**Calculated ionisation energy, band gap and electron affinity, films that contain selenium**

Below: ionisation energy, band gap and electron affinity for 10 films that contain selenium, as calculated with HSE06 in VASP 6.6.1. The calculations started from structures already relaxed with PBE.

| crystal | crystal structure | film | ionisation energy (eV) | band gap (eV) | electron affinity (eV) |
|---|---|---|---|---|---|
| MgPbSeS(11-20) | R3m | 4.0 Å | 5.9 | 3.30 | 2.6 |
| CaSe(110) | rock salt | 10.5 Å | 4.8 | 2.60 | 2.2 |
| Cd3SeS2(11-20) | P3m1 | 8.5 Å | 6.5 | 2.49 | 4.0 |
| Li3PSe4(100) | I-42m | 11.9 Å | 5.9 | 2.32 | 3.6 |
| ZnCdHgSe3(11-20) | P3m1 | 6.4 Å | 6.2 | 2.07 | 4.1 |
| InAgSe2(110) | I-42d | 8.8 Å | 6.2 | 1.87 | 4.4 |
| ZnHg2SeS2(11-20) | P3m1 | 8.3 Å | 6.2 | 1.81 | 4.4 |
| CdHgTeSe(11-20) | R3m | 6.8 Å | 5.8 | 1.77 | 4.0 |
| Pb3TeSeS(11-20) | P3m1 | 8.9 Å | 5.2 | 1.75 | 3.4 |
| Pb5Te4Se(100) | C2/m | 19.8 Å | 5.2 | 1.23 | 3.9 |

At the top of the range for ionisation energy stood Cd3SeS2(11-20) with 6.5 eV, and at the bottom stood CaSe(110) with 4.8 eV. In most cases, a crystal with a higher ionisation energy also showed a larger electron affinity.

Against this tendency, the electron affinity of MgPbSeS(11-20) (2.6 eV) was smaller than that of Pb5Te4Se(100) (3.9 eV), even though MgPbSeS(11-20) had the higher ionisation energy (5.9 eV against 5.2 eV). For Cd3SeS2(11-20) and InAgSe2(110) the tendency did not hold either. The ionisation energy was 6.5 eV for Cd3SeS2(11-20) and 6.2 eV for InAgSe2(110), so the ionisation energy of Cd3SeS2(11-20) was higher. The electron affinity was 4.0 eV for Cd3SeS2(11-20) and 4.4 eV for InAgSe2(110), so the electron affinity of Cd3SeS2(11-20) was smaller. For the 3 crystals that contain tellurium, the mean ionisation energy came to 5.4 eV. For the remaining crystals it came to 6.0 eV.